### Crystals that contain magnesium and their minimum direct gap and formation energy

This section reports the minimum direct gap and formation energy of 15 crystals that contain magnesium. The values were computed at the rev-vdW-DF2 level using Quantum ESPRESSO. The column of mean atomic masses is derived from the formula, not from the calculations.

```
crystal     structure  mean atomic mass (u)  minimum direct gap (eV)  formation energy (eV/atom)
MgIn2H8         P-3m1                    24                    3.451                      0.1437
MgAl2H8         P-3m1                     8                    4.867                     −0.0669
MgGeTe3            Pm                    96                    0.323                     −0.2854
MgGe2SnS5        P3m1                    50                    0.563                     −0.5736
MgSnP2S6           C2                    40                    2.052                     −0.6374
MgPb5Se2S4       Amm2                   112                    0.888                     −0.6522
MgHgS2            R3m                    72                    0.590                     −0.7410
MgIn2S4        P6_3mc                    55                    0.539                     −0.8614
MgPbSeS           R3m                    86                    1.646                     −0.8801
Mg5CdS6          Cmm2                    36                    0.527                     −1.1105
MgCl2       CdI2 type                    32                    5.359                     −2.0804
Li2MgHgF6      P4/mmm                    35                    3.779                     −2.4126
Li2MgCdF6      P4/mmm                    26                    4.913                     −2.6910
MgGeF4         Pmn2_1                    29                    4.343                     −2.7524
MgPbF4         Pmn2_1                    51                    4.683                     −2.9109
```

Crystals with a higher mean atomic mass tend to have a smaller minimum direct gap. The tendency does not hold for MgPbSeS and Mg5CdS6. Of the two, MgPbSeS has the higher mean atomic mass, at 86 u compared with 36 u. Its minimum direct gap, however, is larger: 1.646 eV compared with 0.527 eV. The mean minimum direct gap is 0.972 eV for the 7 crystals that contain sulfur. It is 3.965 eV for all other crystals in the table.